Using VASP at the r2SCAN level, we calculated the change in volume per atom, density of states near the Fermi level and distance to the site's neighbours of 6 point defects in crystals that contain calcium. The values are listed below.

| crystal | crystal structure | defect | change in volume (%) | DOS within 0.4 eV of the Fermi level (states/eV per atom) | mean distance to neighbours (Å) |
|---|---|---|---|---|---|
| Ca2Ge2Sn | P4/mbm | 25% Sb | 5.822 | 0.3 | 2.66 |
| CaCuP | P6_3/mmc | 25% Ge | 3.230 | 0.2 | 2.33 |
| CaRhO3 | Cmcm | 16.7% N | 0.157 | 0.2 | 1.82 |
| CaSi2 | R-3m | Y-doped, cell of 36 atoms | -0.657 | 0.3 | 3.06 |
| CaRh2 | cubic Laves | Mg-doped, cell of 24 atoms | -1.118 | 0.9 | 3.07 |
| CaLaCd2 | Heusler | 25% Sc | -2.428 | 0.7 | 3.20 |

Crystals with a higher density of states near the Fermi level tend to have a larger distance to the site's neighbours as well, although the trend is not perfect. Compare Mg-doped CaRh2 with CaLaCd2 with 25% Sc: Mg-doped CaRh2 has the higher density of states near the Fermi level (0.9 states/eV per atom against 0.7 states/eV per atom) but the smaller distance to the site's neighbours (3.07 Å against 3.20 Å).